## Densities of states near the Fermi level across crystals of space group Fmmm

We calculated the densities of states near the Fermi level of 13 crystals of space group Fmmm with PBE, using FLEUR, and collected the results in the table below. All structures had been relaxed with PBEsol before these calculations. The mean atomic mass comes straight from the formula, not from the calculations.

\begin{tabular}{lrr}
\hline
crystal & DOS within 0.2 eV of the Fermi level (states/eV per atom) & mean atomic mass (u) \\
\hline
ReW2 & 0.753 & 185 \\
TiMo2 & 1.032 & 80 \\
CdCuSi & 0.329 & 68 \\
Ti2W5 & 0.836 & 145 \\
Ta2W & 0.912 & 182 \\
W3Mo2 & 0.513 & 149 \\
In3Sn2 & 0.507 & 116 \\
Nb2Mo5 & 0.535 & 95 \\
Nb3W2 & 0.763 & 129 \\
Nb2F & 0.566 & 68 \\
Nb2W & 0.893 & 123 \\
MnFe2Co2 & 1.199 & 57 \\
Ta2F & 0.596 & 127 \\
\hline
\end{tabular}

In this set, the density of states near the Fermi level and the mean atomic mass seem to vary independently of each other. The density of states near the Fermi level of ReW2 (0.753 states/eV per atom) is close to that of Nb3W2 (0.763 states/eV per atom). Their mean atomic mass, however, differs clearly, at 185 u against 129 u.